### Density, lattice parameter a and band gap in a set of crystals of space group R3 that contain oxygen

Below you'll find density, lattice parameter a and band gap of 16 crystals of space group R3 that contain oxygen, as calculated with PBE in SIESTA. The column for mean atomic mass doesn't depend on the calculations at all, only on the formula.

| crystal | density (g/cm³) | mean atomic mass (u) | a (Å) | band gap (eV) |
|---|---|---|---|---|
| NaLiMgC2O6 | 2.487 | 15.8 | 4.9027 | 4.13 |
| Ti2FeNiO6 | 4.891 | 30.6 | 5.0936 | 0.00 |
| ScAl2InO6 | 4.976 | 31.0 | 5.1721 | 3.19 |
| LiNbMoO6 | 4.407 | 32.4 | 5.2667 | 2.41 |
| Y2ScAlO6 | 4.866 | 34.6 | 5.4729 | 4.63 |
| ZnCdSiGeO6 | 6.273 | 37.4 | 5.1426 | 1.52 |
| Mg2Zn3CdO6 | 4.807 | 37.8 | 5.8451 | 1.30 |
| Li2ZrWO6 | 5.759 | 38.5 | 5.2380 | 3.08 |
| ZrZn2GeO6 | 5.864 | 39.1 | 5.2329 | 2.97 |
| YAlIn2O6 | 5.848 | 44.2 | 5.4660 | 2.05 |
| NaLiTa2O6 | 6.936 | 48.8 | 5.4055 | 3.28 |
| ZnCdSn2O6 | 6.597 | 51.1 | 5.5195 | 0.87 |
| LaScAlBiO6 | 6.321 | 51.6 | 5.8032 | 2.43 |
| TaNbAg2O6 | 7.745 | 58.6 | 5.5904 | 1.92 |
| ScTiBi2O6 | 7.587 | 60.7 | 5.7983 | 0.00 |
| LaFeBi2O6 | 7.593 | 70.9 | 5.9768 | 1.20 |

The largest lattice parameter a in the table belongs to LaFeBi2O6 at 5.9768 Å, and the smallest to NaLiMgC2O6 at 4.9027 Å. There is a tendency for lattice parameter a and mean atomic mass to rise together: where the lattice parameter a is larger, the mean atomic mass is usually higher too. Compare Y2ScAlO6 with ZrZn2GeO6: Y2ScAlO6 has the larger lattice parameter a, 5.4729 Å against 5.2329 Å, while its mean atomic mass of 34.6 u is lower than the 39.1 u of ZrZn2GeO6. For the 3 entries that contain bismuth, the mean lattice parameter a comes to 5.8594 Å. The remaining crystals average 5.3345 Å.